A table of density of states near the Fermi level and change in volume per atom for point defects in crystals that contain germanium

This table collects calculated density of states near the Fermi level and change in volume per atom for 16 point defects in crystals that contain germanium, obtained with PBEsol in the unnamed plane-wave code.

```json
[
  {"crystal": "GeSn", "crystal structure": "R3m", "defect": "P-doped, cell of 30 atoms", "DOS within 0.4 eV of the Fermi level (states/eV per atom)": 0.22, "change in volume (%)": -0.04},
  {"crystal": "NiGe", "crystal structure": "Pnma", "defect": "6.25% Fe", "DOS within 0.4 eV of the Fermi level (states/eV per atom)": 0.33, "change in volume (%)": -0.20},
  {"crystal": "Pd2Ge", "crystal structure": "P-62m", "defect": "Si-doped, cell of 27 atoms", "DOS within 0.4 eV of the Fermi level (states/eV per atom)": 0.23, "change in volume (%)": -0.38},
  {"crystal": "SiGe3Sn2", "crystal structure": "P3m1", "defect": "25% In", "DOS within 0.4 eV of the Fermi level (states/eV per atom)": 0.18, "change in volume (%)": -0.40},
  {"crystal": "GeSb2Te4", "crystal structure": "R-3m", "defect": "Mg-doped, cell of 28 atoms", "DOS within 0.4 eV of the Fermi level (states/eV per atom)": 0.39, "change in volume (%)": -0.45},
  {"crystal": "Cr3Ge", "crystal structure": "Pm-3n", "defect": "16.7% V", "DOS within 0.4 eV of the Fermi level (states/eV per atom)": 0.67, "change in volume (%)": 1.65},
  {"crystal": "Ni4Pt4Si5Ge3", "crystal structure": "Pm", "defect": "Co-doped, cell of 32 atoms", "DOS within 0.4 eV of the Fermi level (states/eV per atom)": 0.28, "change in volume (%)": -0.29},
  {"crystal": "Si4GeC2", "crystal structure": "R3m", "defect": "As-doped, cell of 42 atoms", "DOS within 0.4 eV of the Fermi level (states/eV per atom)": 0.21, "change in volume (%)": 0.33},
  {"crystal": "Si3GeSn4", "crystal structure": "R3m", "defect": "25% In, +1% biaxial strain in the (0001) plane", "DOS within 0.4 eV of the Fermi level (states/eV per atom)": 0.26, "change in volume (%)": 2.01},
  {"crystal": "Mn4Si3Ge", "crystal structure": "R3", "defect": "16.7% As", "DOS within 0.4 eV of the Fermi level (states/eV per atom)": 0.80, "change in volume (%)": 1.20},
  {"crystal": "Ge3Sn2", "crystal structure": "Cm", "defect": "8.33% Sb", "DOS within 0.4 eV of the Fermi level (states/eV per atom)": 0.17, "change in volume (%)": 3.16},
  {"crystal": "Ta2W3Si8Ge2", "crystal structure": "Fmm2", "defect": "25% Ga", "DOS within 0.4 eV of the Fermi level (states/eV per atom)": 0.26, "change in volume (%)": 0.07},
  {"crystal": "Hf2Ge", "crystal structure": "I4/mcm", "defect": "Ga-doped, cell of 24 atoms", "DOS within 0.4 eV of the Fermi level (states/eV per atom)": 0.51, "change in volume (%)": 0.24},
  {"crystal": "Mo3Ge", "crystal structure": "Pm-3n", "defect": "Sb-doped, cell of 32 atoms", "DOS within 0.4 eV of the Fermi level (states/eV per atom)": 0.51, "change in volume (%)": 1.23},
  {"crystal": "Zn3Pt3Ge2", "crystal structure": "Pm", "defect": "8.33% Mg", "DOS within 0.4 eV of the Fermi level (states/eV per atom)": 0.32, "change in volume (%)": 0.15},
  {"crystal": "Cu3Ge", "crystal structure": "P6_3/mmc", "defect": "Ag-doped, cell of 24 atoms", "DOS within 0.4 eV of the Fermi level (states/eV per atom)": 0.27, "change in volume (%)": 2.29}
]
```

The largest change in volume per atom belongs to Ge3Sn2 with 8.33% Sb, at 3.16 %, while Mg-doped GeSb2Te4 has the smallest, at -0.45 %. For these crystals, knowing the density of states near the Fermi level says little about the change in volume per atom.